Table of minimum direct gaps for crystals that contain tin

The minimum direct gaps of 15 crystals that contain tin were calculated with mBJ, using VASP 6.6.1, and are given in the table. All structures had been relaxed with PBE+D3(BJ) before these calculations. The mean atomic mass column comes from the formula, not from the calculations.

\begin{tabular}{lrr}
\hline
crystal & minimum direct gap (eV) & mean atomic mass (u) \\
\hline
MgSnO2 (P4mm) & 2.942 & 43.8 \\
GeSn2Se6 (C2/m) & 0.693 & 87.1 \\
CdSnO2 (P2\_1/m) & 1.582 & 65.8 \\
Ca2CdSnCl8 (P4mm) & 3.966 & 49.6 \\
ZnSnO2 (Imma) & 2.357 & 54.0 \\
PtSnS4 (P2/m) & 1.583 & 73.7 \\
PtSnS4 (P-3m1) & 1.796 & 73.7 \\
ZnSnO2 (P4mm) & 2.567 & 54.0 \\
Sn3Se2S4 (Cm) & 1.635 & 71.4 \\
MgSnO3 (P4mm) & 3.138 & 38.2 \\
Hf2TiSnS8 (Cm) & 1.142 & 65.0 \\
MgSnO2 (Imma) & 2.202 & 43.8 \\
SnSe2 (CdI2 type) & 1.494 & 92.2 \\
Sn2Se3S (P3m1) & 1.434 & 84.4 \\
CdSnO2 (P4mm) & 1.704 & 65.8 \\
\hline
\end{tabular}

A higher mean atomic mass generally goes with a smaller minimum direct gap here, though not in every case. Compare PtSnS4 (P-3m1) and Hf2TiSnS8. PtSnS4 (P-3m1) has a higher mean atomic mass (73.7 u vs 65.0 u), but its minimum direct gap is larger: 1.796 eV vs 1.142 eV. The minimum direct gap of Ca2CdSnCl8, 3.966 eV, is the largest in the table. That of GeSn2Se6, 0.693 eV, is the smallest.